**Crystals that contain vanadium: density of states near the Fermi level, shear modulus and transverse speed of sound**

Calculated values of the density of states near the Fermi level, shear modulus and transverse speed of sound for 11 crystals that contain vanadium are collected in the table. The calculations used PBE in the unnamed plane-wave code.

| crystal | DOS within 0.2 eV of the Fermi level (states/eV per atom) | shear modulus (GPa) | transverse speed of sound (km/s) |
|---|---|---|---|
| TaVW2 (P2/m) | 0.830 | 74.9 | 2.190 |
| TiVW2 (P2/m) | 1.236 | 62.7 | 2.241 |
| V2W (cubic Laves) | 0.550 | 95.8 | 2.939 |
| VCo2Si (Heusler) | 0.848 | 92.5 | 3.593 |
| HfVN2 (P-6m2) | 0.463 | 139.3 | 3.652 |
| VW2N3 (Amm2) | 0.516 | 203.4 | 3.956 |
| VO2 (fluorite) | 0.687 | 106.8 | 4.554 |
| TaVN2 (Imm2) | 0.090 | 235.4 | 4.639 |
| ScNb2VB4 (Amm2) | 0.472 | 171.3 | 5.335 |
| Sc2VN3 (P-3m1) | 0.294 | 170.8 | 5.914 |
| VC (rock salt) | 0.569 | 218.2 | 6.118 |

A higher shear modulus mostly goes with a lower density of states near the Fermi level in this table. VC goes against this tendency. Its shear modulus is higher than that of HfVN2 (218.2 GPa against 139.3 GPa), yet its density of states near the Fermi level, 0.569 states/eV per atom, is higher than the 0.463 states/eV per atom of HfVN2.